For 15 crystals that contain rubidium we computed the Poisson's ratio and formation energy with PBEsol in VASP, and the results are collected in the table.

| crystal | structure | Poisson's ratio | formation energy (eV/atom) |
|---|---|---|---|
| RbPF6 | R-3 | 0.2720 | −2.848 |
| Cs3RbF4 | Pm-3m | 0.3095 | −2.666 |
| Rb3KCl4 | Pm-3m | 0.2821 | −1.974 |
| RbYS2 | R-3m | 0.2436 | −1.911 |
| RbLuS2 | R-3m | 0.2377 | −1.854 |
| RbCeSeO | Pmm2 | 0.3362 | −1.838 |
| RbHSO4 | P2_1/c | 0.2962 | −1.672 |
| RbNa3Li4O4 | Pm | 0.2204 | −1.462 |
| RbO | Immm | 0.3318 | −1.091 |
| Rb2S | antifluorite | 0.3025 | −1.035 |
| RbSnAs | P6_3mc | 0.2478 | −0.379 |
| Rb2K2ZnP2 | R3m | 0.2997 | −0.360 |
| RbZnBi | P4/nmm | 0.2741 | −0.241 |
| CsRb3H4 | Pm-3m | 0.2095 | −0.182 |
| Rb2PtSi2 | P-3m1 | 0.3320 | 0.034 |

Among these crystals, CsRb3H4 has the lowest Poisson's ratio, 0.2095, while RbCeSeO has the highest Poisson's ratio, 0.3362. Taken side by side, the Poisson's ratio and the formation energy of these crystals scatter without a clear pattern. RbPF6 and RbZnBi have almost the same Poisson's ratio, 0.2720 and 0.2741, but their formation energy differs clearly, −2.848 eV/atom against −0.241 eV/atom.